For 15 crystals that contain bromine, the table shows band gaps. These are results of r2SCAN calculations run in VASP 6.6.1. The structures had been relaxed beforehand with PBE. Unlike the other columns, mean atomic mass follows from the formula alone.

```
crystal,structure,mean atomic mass (u),band gap (eV)
CsTlPb2Br6,Pmn2_1,123.11,3.2
Cs3TlPb4Br12,Pm,119.54,3.2
CsPb2Br5,I4/mcm,118.35,3.5
Cs4RbI3Br2,P4/mmm,115.76,4.2
Cs2Au2Br5Cl,Fmm2,109.47,0.8
SnIBr,P4/nmm,108.50,1.6
CdIBr,P4/nmm,106.40,0.0
Cs3BiSbBr9,P3m1,103.47,2.6
CsKPdBr4,Pmmm,85.43,1.5
KAgPdBr4,Pmmm,81.86,1.0
Pd2BrN,P4_2,76.69,0.0
ZrMoPBr,Pmm2,74.51,0.0
ZnCdPBr,Cm,72.17,0.3
LaYBr3Cl3,P-6,71.73,3.9
Mg3Br4F2,I4/mmm,47.84,3.9
```

ZnCdPBr (72.17 u) and LaYBr3Cl3 (71.73 u) are close in mean atomic mass, yet their band gap values, 0.3 eV and 3.9 eV, differ clearly. Knowing the mean atomic mass of a crystal in this table says little about its band gap. The 3 crystals that contain lead have a mean band gap of 3.3 eV. The others average 1.6 eV.